The table below gives the maximum gap near the Fermi level and maximum atomic spin moment for 6 point defects in crystals that contain gallium. All numbers come from mBJ calculations run in VASP 6.6.1. The structures used here come from an earlier relaxation with PBEsol.

```
crystal    crystal structure                      defect  max. gap near the Fermi level (eV)  max. spin moment of an atom (μB)
Al3GaO6                   R3  Zn-doped, cell of 40 atoms                                 6.1                               0.1
Y2AlGaO6                  R3  Hf-doped, cell of 40 atoms                                 4.1                               0.4
AlGaO3                   R3c  Ge-doped, cell of 40 atoms                                 4.0                               0.4
Sc2AlGaO6                 R3  Pb-doped, cell of 40 atoms                                 2.5                               0.3
AlGa2N3                 Immm  Ti-doped, cell of 30 atoms                                 2.0                               0.8
MgGaInO4                 R3m                       25% N                                 0.9                               0.8
```

Among these crystals, the maximum gap near the Fermi level is largest for Zn-doped Al3GaO6, with 6.1 eV. It is smallest for MgGaInO4 with 25% N, with 0.9 eV. Crystals with a larger maximum atomic spin moment tend to have a smaller maximum gap near the Fermi level. This is a general trend and not a strict rule. The trend does not hold for Hf-doped Y2AlGaO6 and Pb-doped Sc2AlGaO6. Hf-doped Y2AlGaO6 has a maximum atomic spin moment of 0.4 μB, while Pb-doped Sc2AlGaO6 has 0.3 μB. However, Hf-doped Y2AlGaO6 has a maximum gap near the Fermi level of 4.1 eV, which is larger than the 2.5 eV of Pb-doped Sc2AlGaO6.